Listed below are 8 crystals of space group P6/mmm with their maximum zone-centre phonon frequency without LO shift and Poisson's ratio, each worked out in UPET 0.3.1 with PET-MAD-S 1.6.

```
crystal   max. phonon at Γ, no LO shift (cm⁻¹)  Poisson's ratio
WSe3                                       271           0.3404
Cu3W4                                      349           0.3382
LuRu3Si2                                   440           0.2815
ThZn2                                      171           0.2787
HfAl2                                      391           0.2509
Ta4Al3                                     537           0.2330
Ti4Al3                                     489           0.1927
NbB2                                       759           0.1796
```

The Poisson's ratio ranges from 0.1796 for NbB2 up to 0.3404 for WSe3. The Poisson's ratio and the maximum zone-centre phonon frequency without LO shift mostly pull in opposite directions here: a higher Poisson's ratio usually comes with a lower maximum zone-centre phonon frequency without LO shift.

Not all crystals follow this pattern. The Poisson's ratio is higher for Cu3W4 (0.3382) than for ThZn2 (0.2787), whereas the maximum zone-centre phonon frequency without LO shift of Cu3W4 (349 cm⁻¹) is higher than that of ThZn2 (171 cm⁻¹). If we split the table, the 3 crystals that contain aluminium come to a mean Poisson's ratio of 0.2255, against 0.2837 for all others. Compare LuRu3Si2 with ThZn2: the Poisson's ratio is almost equal, 0.2815 against 0.2787, while the maximum zone-centre phonon frequency without LO shift is 440 cm⁻¹ against 171 cm⁻¹.